What follows is a table of 13 crystals of two elements. The density and volume per atom in it were calculated at the PBE level with VASP 6.6.1. Only the mean atomic mass is not a result of the calculations, since it is just the formula weight divided by the number of atoms.

| crystal | structure | density (g/cm³) | mean atomic mass (u) | volume per atom (Å³) |
|---|---|---|---|---|
| CsTl3 | Cu3Au type | 7.8 | 187 | 39.54 |
| KIr3 | Im-3m | 13.1 | 154 | 19.51 |
| Ba3Au | P6_3/mmc | 4.7 | 152 | 53.53 |
| TlBr | rock salt | 6.1 | 142 | 38.57 |
| GaSb2 | Amm2 | 6.6 | 104 | 26.18 |
| Sb5C2 | P2/m | 6.2 | 90 | 24.07 |
| TaSi3 | I4/mmm | 7.5 | 66 | 14.72 |
| CsAl3 | Cu3Au type | 3.2 | 53 | 27.79 |
| ZrSi2 | I4_1/amd | 4.7 | 49 | 17.25 |
| Zr2B3 | P-6m2 | 5.4 | 43 | 13.17 |
| ZnC3 | P6_3/mmc | 3.4 | 25 | 12.34 |
| Al2C3 | P-6m2 | 2.4 | 18 | 12.68 |
| LiH2 | Immm | 0.8 | 3 | 6.61 |

If you sort by volume per atom, Ba3Au comes out on top with 53.53 Å³ and LiH2 at the bottom with 6.61 Å³. As a rough rule, crystals with a larger volume per atom here also tend to have a higher mean atomic mass, though not in every case. Compare CsAl3 with KIr3. Although CsAl3 has the larger volume per atom, 27.79 Å³ against 19.51 Å³, its mean atomic mass of 53 u is lower than that of KIr3, 154 u.